# Formation energy, minimum direct gap, mean nearest-neighbour distance and density of crystals of two elements

Listed are 6 crystals of two elements with their formation energy, minimum direct gap, mean nearest-neighbour distance and density, as calculated with AM05 in SIESTA 5.4.2.

| crystal | formation energy (eV/atom) | minimum direct gap (eV) | mean nearest-neighbour distance (Å) | density (g/cm³) |
|---|---|---|---|---|
| Nb2O5 (Pmmn) | -2.75 | 2.777 | 1.8649 | 4.511 |
| HfO2 (Pca2_1) | -3.59 | 4.514 | 2.0539 | 10.615 |
| AlSb (wurtzite) | -0.10 | 1.059 | 2.6789 | 4.161 |
| AlSb (P4_2/mnm) | -0.03 | 1.118 | 2.6704 | 3.949 |
| Cu2O (Pn-3m) | -0.28 | 0.497 | 1.8343 | 6.251 |
| La2O3 (R-3) | -3.35 | 3.929 | 2.3813 | 5.792 |

Formation energy and density tend to move in opposite directions, a higher formation energy mostly going with a lower density. The tendency does not hold for Cu2O and Nb2O5: the formation energy of Cu2O is higher (-0.28 eV/atom against -2.75 eV/atom), while its density is higher (6.251 g/cm³ against 4.511 g/cm³). The highest formation energy, -0.03 eV/atom, belongs to AlSb (P4_2/mnm), the lowest, -3.59 eV/atom, to HfO2.